For 13 films with (11-20) faces, the electron affinity, mean nearest-neighbour distance and minimum direct gap were calculated with PBEsol, using SIESTA 5.4.2, and the results are collected in the following table.

```
crystal          crystal structure                    film  electron affinity (eV)  mean nearest-neighbour distance (Å)  minimum direct gap (eV)
Li4BrCl3(11-20)               R-3m                   5.6 Å                    1.45                                 2.51                      4.4
LiAlO2(11-20)                 R-3m                   8.4 Å                    2.36                                 1.89                      3.5
MgCdS2(11-20)                 P3m1                   4.1 Å                    3.27                                 2.42                      3.1
CaCu2S2(11-20)               P-3m1                   3.8 Å                    2.23                                 2.34                      1.9
Pb2SeS(11-20)                 R-3m                   4.3 Å                    3.07                                 2.76                      1.9
InAlSb2(11-20)                P3m1                   4.5 Å                    3.60                                 2.68                      1.5
CdHgS2(11-20)                  R3m                   8.3 Å                    4.35                                 2.48                      1.4
GaCuTe2(11-20)                R-3m                   4.0 Å                    3.72                                 2.50                      1.3
InCuTeS(11-20)                 R3m                   4.2 Å                    3.85                                 2.40                      1.2
InSb(11-20)               wurtzite                   7.0 Å                    4.11                                 2.83                      1.2
ZnCdO2(11-20)                  R3m                   6.9 Å                    4.84                                 1.97                      1.0
CaAl2Si2(11-20)                  –  8 Å, Ca at the surface                    3.37                                 2.59                      0.9
SrCuSb(11-20)             P6_3/mmc                   6.7 Å                    3.37                                 2.76                      0.2
```

The electron affinity ranges from 1.45 eV for Li4BrCl3(11-20) to 4.84 eV for ZnCdO2(11-20). On the whole, a larger minimum direct gap is accompanied by a smaller electron affinity, though some exceptions occur. Exceptions do occur. For CdHgS2(11-20), a minimum direct gap of 1.4 eV is found together with an electron affinity of 4.35 eV, and for SrCuSb(11-20), a minimum direct gap of 0.2 eV together with an electron affinity of 3.37 eV. Thus CdHgS2(11-20) has the larger minimum direct gap, but its electron affinity is larger. A mean electron affinity of 4.15 eV is obtained for the 3 crystals that contain cadmium, and one of 3.11 eV for the rest.